## Formation energy and maximum zone-centre phonon frequency without LO shift calculated for crystals of space group Amm2

Listed here are 20 crystals of space group Amm2 together with their formation energy and maximum zone-centre phonon frequency without LO shift, which were obtained from SevenNet-l3i5 calculations in SevenNet. Calculations of this kind do not show whether all of these crystals can be made, and some of them exist only on paper.

| crystal | formation energy (eV/atom) | max. phonon at Γ, no LO shift (cm⁻¹) |
|---|---|---|
| Ga4AsP3 | −0.3983 | 340.05 |
| Zr2In3Au3 | −0.3342 | 172.44 |
| RbTaO3 | −2.5691 | 542.62 |
| KNa2Se3 | −0.8772 | 241.97 |
| Sr2ZrRuO6 | −2.4522 | 765.82 |
| In3AuAs3P | −0.1009 | 286.28 |
| ScNbSi4 | −0.5361 | 374.51 |
| Co7Ru | 0.0486 | 282.27 |
| Ca2Zr2Se5S | −1.3579 | 359.58 |
| MgZn2CdSe4 | −0.7726 | 276.73 |
| Na2LiS3 | −0.8616 | 422.05 |
| Sr2Zr2Se5S | −1.4990 | 344.91 |
| MgZn2CdS4 | −0.8733 | 344.28 |
| Ga4Bi3As | −0.0238 | 195.04 |
| ZrRuPb2O6 | −1.6430 | 711.67 |
| Nb6PbSe16 | −0.4791 | 256.29 |
| CaHf2SnO6 | −2.9023 | 737.15 |
| Zr2HfPb3O9 | −2.4752 | 718.89 |
| Co5Ir | 0.0091 | 299.16 |
| Zr2HfNbO8 | −3.0731 | 648.91 |

Moving to entries with a higher formation energy, one usually finds that the maximum zone-centre phonon frequency without LO shift is lower. An exception is Ga4AsP3: its formation energy (−0.3983 eV/atom) is higher than that of KNa2Se3 (−0.8772 eV/atom), yet its maximum zone-centre phonon frequency without LO shift, 340.05 cm⁻¹, is higher than that of KNa2Se3 (241.97 cm⁻¹). Among these crystals, Sr2ZrRuO6 has the highest maximum zone-centre phonon frequency without LO shift, 765.82 cm⁻¹, and Zr2In3Au3 the lowest maximum zone-centre phonon frequency without LO shift, 172.44 cm⁻¹. The 6 crystals that contain oxygen have a mean maximum zone-centre phonon frequency without LO shift of 687.51 cm⁻¹, compared with 299.68 cm⁻¹ for the rest.